For 14 fluorine vacancies in crystals that contain fluorine, the outward shift of the neighbours, gap between filled and empty levels and maximum atomic spin moment were calculated with PBEsol, using GPAW 26.7.0, and are collected in the table below.

```
crystal,crystal structure,defect,mean outward shift of neighbours (Å),gap between filled and empty levels (eV),max. spin moment of an atom (μB)
NaBF4,Cmcm,"F vacancy (site 2 of 2), cell of 35 atoms",-0.06,1.70,0.13
K3SiF7,P4/mbm,"F vacancy (3-fold site), cell of 43 atoms",-0.13,1.49,0.23
AlF3,Cmcm,"F vacancy (site 1 of 4), cell of 23 atoms",-0.04,1.18,0.10
Sr3CaHF7,Amm2,"F vacancy (site 2 of 5), cell of 23 atoms",0.00,0.89,0.03
RbKAl2F8,Cmmm,"F vacancy (site 3 of 3), cell of 23 atoms",-0.02,0.79,0.15
CaF2,fluorite,"F vacancy, cell of 23 atoms",0.02,0.69,0.03
LuYF6,Fm-3m,"F vacancy, cell of 31 atoms",-0.02,0.60,0.08
RbKMg2F6,P4/mmm,"F vacancy (site 1 of 3), cell of 29 atoms",0.01,0.57,0.04
BaIF,P4/nmm,"F vacancy, cell of 23 atoms",0.05,0.55,0.03
SrF2,fluorite,"F vacancy, cell of 23 atoms",0.02,0.47,0.03
BaClF,P4/nmm,"F vacancy, cell of 23 atoms",0.03,0.45,0.03
Mn3NiF8,P2/m,"F vacancy (site 3 of 4), cell of 23 atoms",-0.11,0.13,4.41
K2NiF4,I4/mmm,"F vacancy (next to 1 Ni), cell of 27 atoms",-0.12,0.07,1.58
FeF2,P4_2/mnm,"F vacancy, cell of 23 atoms",-0.09,0.00,3.50
```

Crystals with a larger maximum atomic spin moment tend to have a smaller outward shift of the neighbours, though not without exception. An exception can be seen in the F vacancy in Mn3NiF8 and the F vacancy in K3SiF7. With a maximum atomic spin moment of 4.41 μB against 0.23 μB, the F vacancy in Mn3NiF8 has the larger maximum atomic spin moment, and still its outward shift of the neighbours is larger: -0.11 Å against -0.13 Å for the F vacancy in K3SiF7.